Please find below the distance to the site's neighbours and change in volume per atom of 10 point defects in crystals that contain scandium, which I calculated with PBE in Quantum ESPRESSO 7.5.

```
crystal    crystal structure                      defect  mean distance to neighbours (Å)  change in volume (%)
Y2Sc2AlN5                 Cm                      25% Pb                             2.56                 6.392
ScAlO3                   R3c  Cd-doped, cell of 40 atoms                             2.23                 4.765
Sc3InN4                 Fmmm   C-doped, cell of 32 atoms                             2.29                 0.701
YScInN3                P-3m1                     5.56% C                             2.38                 0.592
Sc2InN3                P-3m1  Cd-doped, cell of 36 atoms                             2.41                 0.373
Sc3In               P6_3/mmc                    16.7% Pb                             3.22                 0.368
ScSn2               I4_1/amd                    12.5% Hf                             3.26                -0.274
Sc4InN5                 R-3m                       20% O                             2.30                -0.510
Y3ScO6                    R3  Hf-doped, cell of 30 atoms                             2.15                -0.899
ScAlAs2                 R-3m                     12.5% S                             2.73                -1.016
```

I see no clear relation between the change in volume per atom and the distance to the site's neighbours in this table.